# Status of the distance to the site's neighbours and substitution energy calculations for point defects in crystals that contain lead

So far I have finished 10 point defects in crystals that contain lead. The table shows their distance to the site's neighbours and substitution energy, all calculated with PBEsol in the unnamed plane-wave code.

```
crystal      crystal structure                      defect  mean distance to neighbours (Å)  substitution energy (eV)
CaMo2PbO8                  I-4  Ta-doped, cell of 24 atoms                           1.8704                    -0.776
PbSe                 rock salt  Cr-doped, cell of 54 atoms                           2.6245                     1.451
Mg3Pb4Se4S3                R3m  As-doped, cell of 42 atoms                           2.8389                     1.747
PbSbS2Br                  C2/m  Cl-doped, cell of 30 atoms                           2.9568                    -0.169
Pb3SeS2                 I4/mmm  Cl-doped, cell of 30 atoms                           3.0821                    -0.295
WPbO4                   I4_1/a  Cl-doped, cell of 24 atoms                           2.3667                     3.038
Ac2ZnPb                Heusler  Sr-doped, cell of 32 atoms                           3.4600                    -0.100
Pb3O4                     Pbam  Bi-doped, cell of 28 atoms                           2.2614                     0.111
Ge7Pb                     Pmm2  As-doped, cell of 32 atoms                           2.6287                     0.200
Sn3PbSe4                 Pm-3m  In-doped, cell of 32 atoms                           3.0016                     0.169
```

Of the crystals in the table, Sr-doped Ac2ZnPb has the largest distance to the site's neighbours (3.4600 Å) and Ta-doped CaMo2PbO8 the smallest distance to the site's neighbours (1.8704 Å). Knowing the substitution energy of a crystal here tells me little about its distance to the site's neighbours. The mean distance to the site's neighbours differs between the two groups, at 2.1662 Å for the 3 crystals that contain oxygen and 2.9418 Å for all others. The defects are neutral, and their energies are for atoms exchanged with the pure elements.